**Calculated minimum direct gaps for crystals of the CsCl type**

16 crystals of the CsCl type were calculated with HSE06@PBE in GPAW. The table gives their minimum direct gaps. Geometry relaxation was done separately, with PBE. Unlike the other columns, mean atomic mass follows directly from the formula.

```
crystal  minimum direct gap (eV)  mean atomic mass (u)
KI                         4.520                  83.0
NaF                        8.142                  21.0
KCl                        6.307                  37.3
CsBr                       5.362                 106.4
NaBr                       4.548                  51.4
RbI                        4.466                 106.2
CsI                        4.681                 129.9
CsH                        3.679                  67.0
NaCl                       5.734                  29.2
RbAu                       2.020                 141.2
CsCl                       6.279                  84.2
CsAu                       1.974                 164.9
RbF                        8.000                  52.2
NaI                        3.643                  74.9
TlI                        2.613                 165.6
InI                        1.703                 120.9
```

The minimum direct gap and the mean atomic mass tend to move in opposite directions across the table. The trend breaks for CsBr and CsH. Although the minimum direct gap of CsBr is larger, at 5.362 eV against 3.679 eV, its mean atomic mass of 106.4 u is higher than the 67.0 u of CsH. Likewise, CsI has a larger minimum direct gap than NaI, with 4.681 eV against 3.643 eV, but a higher mean atomic mass, with 129.9 u against 74.9 u.